I ran PBE calculations in SIESTA 5.4.2 for 10 crystals of space group P4/nmm. The table gives their formation energy, volume per atom and density.

| crystal | formation energy (eV/atom) | volume per atom (Å³) | density (g/cm³) |
|---|---|---|---|
| MgAlSi | −0.02 | 18.4 | 2.389 |
| ScPdC2 | −0.14 | 12.2 | 5.961 |
| TiNiGe | −0.61 | 14.3 | 6.920 |
| NaAgO | −0.57 | 15.5 | 5.253 |
| LaZnSbS | −1.10 | 25.4 | 5.858 |
| CuW | 0.36 | 14.4 | 14.264 |
| NaZnP | −0.44 | 19.0 | 3.485 |
| SrPd2Sb2 | −0.77 | 24.4 | 7.407 |
| NaAgPdH4 | −0.08 | 12.1 | 4.719 |
| BaBrF | −3.38 | 26.1 | 5.006 |

The formation energy ranges from −3.38 eV/atom for BaBrF to 0.36 eV/atom for CuW. Formation energy and volume per atom mostly move in opposite directions. Where the formation energy is higher, the volume per atom is usually smaller. MgAlSi is one case that doesn't fit. Its formation energy of −0.02 eV/atom is higher than the −0.61 eV/atom of TiNiGe. Its volume per atom of 18.4 Å³ is larger than the 14.3 Å³ of TiNiGe.